Using Quantum ESPRESSO, the work function and density of states near the Fermi level of 11 films that contain scandium were calculated with PBE. The results are tabulated below. The crystal structures had been relaxed beforehand with PBEsol.

| crystal | crystal structure | film | work function (eV) | DOS within 0.2 eV of the Fermi level (states/eV per atom) |
|---|---|---|---|---|
| La2ScAg3(110) | – | 7 Å, La at the surface | 2.68 | 1.22 |
| ScSe(001) | – | 8 Å, Sc at the surface | 2.95 | 0.54 |
| ScS(110) | rock salt | 3.6 Å | 3.10 | 1.03 |
| Li5Sc2(110) | – | 11 Å, Sc at the surface | 3.10 | 1.20 |
| ScPb2Se3(001) | – | 8 Å, Pb at the surface | 3.10 | 0.52 |
| Sc2ZnPt(110) | Heusler | 4.6 Å | 3.59 | 1.11 |
| ScAg(110) | – | 10 Å, Sc at the surface | 3.60 | 1.08 |
| YSc2N3(10-10) | P-3m1 | 8.5 Å | 3.64 | 0.38 |
| ScTaB2(110) | Pmn2_1 | 8.4 Å | 3.75 | 0.52 |
| ScMn2Se3(001) | – | 8 Å, Mn at the surface | 4.02 | 0.38 |
| ScHfPt3Si2(010) | – | 9 Å, Hf at the surface | 4.21 | 0.39 |

The crystals ScAg(110) and YSc2N3(10-10) have nearly the same work function (3.60 eV and 3.64 eV) but clearly different values of density of states near the Fermi level (1.08 states/eV per atom and 0.38 states/eV per atom). In general, the density of states near the Fermi level is lower where the work function is larger. One exception is given by Sc2ZnPt(110) and ScSe(001), with values of work function of 3.59 eV and 2.95 eV and values of density of states near the Fermi level of 1.11 states/eV per atom and 0.54 states/eV per atom. Here the crystal with the larger work function, Sc2ZnPt(110), has the higher density of states near the Fermi level. The 3 crystals that contain selenium have a mean density of states near the Fermi level of 0.48 states/eV per atom, against 0.87 states/eV per atom for the remaining crystals.